This page collects calculated maximum shift of a host atom, defect formation energy and outward shift of the neighbours for 6 point defects in crystals that contain gallium. The calculations used PET-MAD-S 1.6 in UPET 0.3.1.

```
crystal    crystal structure                                             defect  max. shift of a host atom (Å)  defect formation energy (eV)  mean outward shift of neighbours (Å)
Ga3In2As5                R3m         As vacancy (site 2 of 5), cell of 29 atoms                          0.444                         2.101                                -0.227
AlGaIn5N7                R3m  Al-on-In antisite (site 3 of 5), cell of 42 atoms                          0.245                        -2.975                                -0.210
Ga3Sb2P                 P3m1  Ga-on-Sb antisite (site 2 of 2), cell of 24 atoms                          0.184                         1.112                                -0.181
AlGa3AsN3               P3m1                Ga-on-As antisite, cell of 32 atoms                          0.156                         0.033                                -0.031
BaGaCuP2               I-4m2                       Cu vacancy, cell of 24 atoms                          0.113                         0.303                                 0.044
Al2GaInO6                 R3  Ga-on-Al antisite (site 2 of 2), cell of 40 atoms                          0.059                         3.042                                 0.048
```

Sorted by maximum shift of a host atom, the crystals come out in exactly the reverse order of sorting by outward shift of the neighbours.

These are neutral defects. Atoms removed or added are exchanged with the pure elements.